We take 10 elemental crystals and compare their density of states near the Fermi level and elastic constant C12, calculated with rSCAN using VASP.

```
crystal       DOS within 0.2 eV of the Fermi level (states/eV per atom)  C12 (GPa)
Re (fcc)                                                           0.80      299.3
Ir (fcc)                                                           0.89      251.2
Pt (fcc)                                                           1.76      245.2
W (bcc)                                                            0.40      209.0
Pd (fcc)                                                           2.08      173.8
Ta (bcc)                                                           1.26      168.5
Mo (bcc)                                                           0.57      164.9
Au (fcc)                                                           0.27      147.8
Ag (bcc)                                                           0.27      106.2
Sn (diamond)                                                       0.03       30.6
```

Re has the highest elastic constant C12 in the table, 299.3 GPa, while Sn has the lowest, 30.6 GPa. A higher elastic constant C12 usually comes with a higher density of states near the Fermi level here, with some exceptions. The trend fails for Re and Pd. Re leads in elastic constant C12, 299.3 GPa to 173.8 GPa, and yet its density of states near the Fermi level of 0.80 states/eV per atom is lower than the 2.08 states/eV per atom of Pd. W and Ta break the trend too: W has the higher elastic constant C12, 209.0 GPa against 168.5 GPa, yet its density of states near the Fermi level is lower, 0.40 states/eV per atom against 1.26 states/eV per atom. The 5 crystals that have the fcc structure have a mean elastic constant C12 of 223.5 GPa. For the others it is 135.8 GPa.